**Elastic constant C12, Poisson's ratio and isotopically pure lattice thermal conductivity at 300 K of crystals that contain oxygen**

Listed below are 10 crystals that contain oxygen together with their elastic constant C12, Poisson's ratio and isotopically pure lattice thermal conductivity at 300 K, as obtained from calculations with PBEsol in the unnamed code.

| crystal | C12 (GPa) | Poisson's ratio | lattice thermal conductivity at 300 K, single isotopes (W/(m K)) |
|---|---|---|---|
| MgO (P4_2/mnm) | 96 | 0.352 | 74.92 |
| MgO (rock salt) | 90 | 0.185 | 62.19 |
| Mg3ZnGe2O8 (R-3m) | 115 | 0.275 | 17.34 |
| Ga2O3 (R-3c) | 176 | 0.310 | 14.68 |
| CaIn2O4 (spinel) | 117 | 0.364 | 13.88 |
| Zn2GaIn3O8 (R-3m) | 114 | 0.319 | 13.49 |
| ScGaIn2O6 (P-6m2) | 160 | 0.329 | 12.62 |
| ZrHfGe2O8 (I-4) | 176 | 0.319 | 9.93 |
| ScInO3 (R32) | 154 | 0.326 | 9.43 |
| CaWO4 (I4_1/a) | 67 | 0.325 | 2.26 |

The Poisson's ratio and the isotopically pure lattice thermal conductivity at 300 K do not appear to be related in any systematic way for these crystals. The highest isotopically pure lattice thermal conductivity at 300 K in the table belongs to MgO (P4_2/mnm) (74.92 W/(m K)), whereas the lowest isotopically pure lattice thermal conductivity at 300 K is found for CaWO4 (2.26 W/(m K)).